Below are the calculated densities of states near the Fermi level of 11 crystals that contain nitrogen. The calculations used PBE as implemented in GPAW with local orbitals. Before these calculations, all structures were relaxed with PBEsol. The mean atomic mass is not a result of the calculations, but follows directly from the chemical formula.

<table>
<tr><th>crystal</th><th>structure</th><th>mean atomic mass (u)</th><th>DOS within 0.2 eV of the Fermi level (states/eV per atom)</th></tr>
<tr><td>TaW2N3</td><td>P-3m1</td><td>98.44</td><td>0.47</td></tr>
<tr><td>TaN</td><td>NiAs type</td><td>97.48</td><td>0.23</td></tr>
<tr><td>WMoN2</td><td>P-6m2</td><td>76.95</td><td>0.51</td></tr>
<tr><td>GaInAsN</td><td>P3m1</td><td>68.37</td><td>0.10</td></tr>
<tr><td>TaNb2N3</td><td>P-3m1</td><td>68.13</td><td>0.41</td></tr>
<tr><td>AlGaSbN</td><td>Pmm2</td><td>58.12</td><td>0.32</td></tr>
<tr><td>AlGaAsN</td><td>Pmm2</td><td>46.41</td><td>0.15</td></tr>
<tr><td>Al2Ga2SbN3</td><td>Pm</td><td>44.65</td><td>0.23</td></tr>
<tr><td>Al2Ga2AsN3</td><td>Pm</td><td>38.79</td><td>0.03</td></tr>
<tr><td>MgGaN</td><td>P4/nmm</td><td>36.01</td><td>0.08</td></tr>
<tr><td>ScN</td><td>rock salt</td><td>29.48</td><td>0.02</td></tr>
</table>

The density of states near the Fermi level ranges from 0.02 states/eV per atom for ScN to 0.51 states/eV per atom for WMoN2. Crystals with a higher mean atomic mass tend to have a higher density of states near the Fermi level as well, though not in every case. The comparison of TaN with TaNb2N3 runs against the tendency: the mean atomic mass of TaN is higher (97.48 u against 68.13 u), whereas its density of states near the Fermi level is lower (0.23 states/eV per atom against 0.41 states/eV per atom). GaInAsN and TaNb2N3 have nearly the same mean atomic mass (68.37 u and 68.13 u), yet their densities of states near the Fermi level differ clearly: 0.10 states/eV per atom and 0.41 states/eV per atom. Averaged over the 3 crystals that contain arsenic, the density of states near the Fermi level is 0.09 states/eV per atom, while the remaining crystals average 0.28 states/eV per atom.